### Lattice parameter c and volume per atom across crystals of space group R3 that contain oxygen

The table below collects the lattice parameter c and volume per atom for 11 crystals of space group R3 that contain oxygen, computed with PET-MAD-S 1.6 in UPET. Mean atomic mass is different: there is no calculation behind it, just the chemical formula.

```
crystal    c (Å)  volume per atom (Å³)  mean atomic mass (u)
LiPb2BiO6  14.53                13.965                    73
MgCdPb2O6  14.61                13.086                    65
Y2GaInO6   14.59                12.790                    46
GaIn2BiO6  14.31                12.531                    60
TiCd2SnO6  14.91                12.408                    49
MgCdSn2O6  14.42                12.074                    47
NaLiNb2O6  13.88                11.398                    31
NaLiTaVO6  13.58                10.616                    36
MgCdGe2O6  14.26                10.473                    38
Li2TaVO6   13.57                 9.910                    34
AlGa3O6    13.33                 9.363                    33
```

There's a trend here: go to a larger lattice parameter c and the volume per atom tends to be larger too. One exception is TiCd2SnO6 against LiPb2BiO6: TiCd2SnO6 has the larger lattice parameter c (14.91 Å against 14.53 Å), yet its volume per atom is smaller, 12.408 Å³ against 13.965 Å³. Of all the crystals here, TiCd2SnO6 gives the largest lattice parameter c, 14.91 Å, and AlGa3O6 the smallest lattice parameter c, 13.33 Å.

Some of these crystals exist only on paper, and calculations of this kind cannot tell whether all of them can be made.